# Point defects in crystals that contain oxygen: maximum shift of a host atom, outward shift of the neighbours, maximum gap near the Fermi level and defect formation energy

The table below gives maximum shift of a host atom, outward shift of the neighbours, maximum gap near the Fermi level and defect formation energy for 8 point defects in crystals that contain oxygen, all calculated with PBEsol using VASP.

```json
[
  {"crystal": "ZnCdSiO4", "crystal structure": "I2_12_12_1", "defect": "Cd-on-Si antisite, cell of 28 atoms", "max. shift of a host atom (Å)": 0.7, "mean outward shift of neighbours (Å)": 0.395, "max. gap near the Fermi level (eV)": 1.467, "defect formation energy (eV)": 10.005},
  {"crystal": "GaPbBO4", "crystal structure": "Pnma", "defect": "Ga vacancy, cell of 27 atoms", "max. shift of a host atom (Å)": 0.5, "mean outward shift of neighbours (Å)": 0.115, "max. gap near the Fermi level (eV)": 2.805, "defect formation energy (eV)": 9.426},
  {"crystal": "MgZnCdO3", "crystal structure": "Cm", "defect": "O vacancy (next to 2 Cd, 1 Mg and 1 Zn), cell of 35 atoms", "max. shift of a host atom (Å)": 0.4, "mean outward shift of neighbours (Å)": -0.126, "max. gap near the Fermi level (eV)": 1.430, "defect formation energy (eV)": 2.996},
  {"crystal": "GaBO3", "crystal structure": "R-3c", "defect": "B-on-Ga antisite, cell of 40 atoms", "max. shift of a host atom (Å)": 0.3, "mean outward shift of neighbours (Å)": -0.078, "max. gap near the Fermi level (eV)": 3.739, "defect formation energy (eV)": 2.079},
  {"crystal": "HfTi2VO8", "crystal structure": "P2/m", "defect": "O vacancy (next to 2 Ti and 1 V), cell of 23 atoms", "max. shift of a host atom (Å)": 0.2, "mean outward shift of neighbours (Å)": 0.212, "max. gap near the Fermi level (eV)": 1.776, "defect formation energy (eV)": 4.648},
  {"crystal": "K2TaNbO6", "crystal structure": "P4/mmm", "defect": "O vacancy (next to 2 Nb), cell of 29 atoms", "max. shift of a host atom (Å)": 0.2, "mean outward shift of neighbours (Å)": 0.176, "max. gap near the Fermi level (eV)": 1.790, "defect formation energy (eV)": 5.346},
  {"crystal": "LuScAlInO6", "crystal structure": "R3", "defect": "Al-on-Sc antisite, cell of 40 atoms", "max. shift of a host atom (Å)": 0.2, "mean outward shift of neighbours (Å)": -0.124, "max. gap near the Fermi level (eV)": 3.275, "defect formation energy (eV)": 1.914},
  {"crystal": "TaNbO5", "crystal structure": "Pmc2_1", "defect": "O vacancy (next to 1 Nb and 1 Ta), cell of 27 atoms", "max. shift of a host atom (Å)": 0.2, "mean outward shift of neighbours (Å)": 0.127, "max. gap near the Fermi level (eV)": 1.524, "defect formation energy (eV)": 5.578}
]
```

I see a general tendency for a higher defect formation energy to go with a larger outward shift of the neighbours. One case against the trend: for the Ga vacancy in GaPbBO4 the defect formation energy is 9.426 eV and the outward shift of the neighbours is 0.115 Å, for the O vacancy in HfTi2VO8 the defect formation energy is 4.648 eV and the outward shift of the neighbours is 0.212 Å. The higher defect formation energy here comes with the smaller outward shift of the neighbours. The highest defect formation energy in the table belongs to the Cd-on-Si antisite in ZnCdSiO4 (10.005 eV), the lowest to the Al-on-Sc antisite in LuScAlInO6 (1.914 eV). For the defects, I used the neutral state and the pure elements as the source and sink of atoms.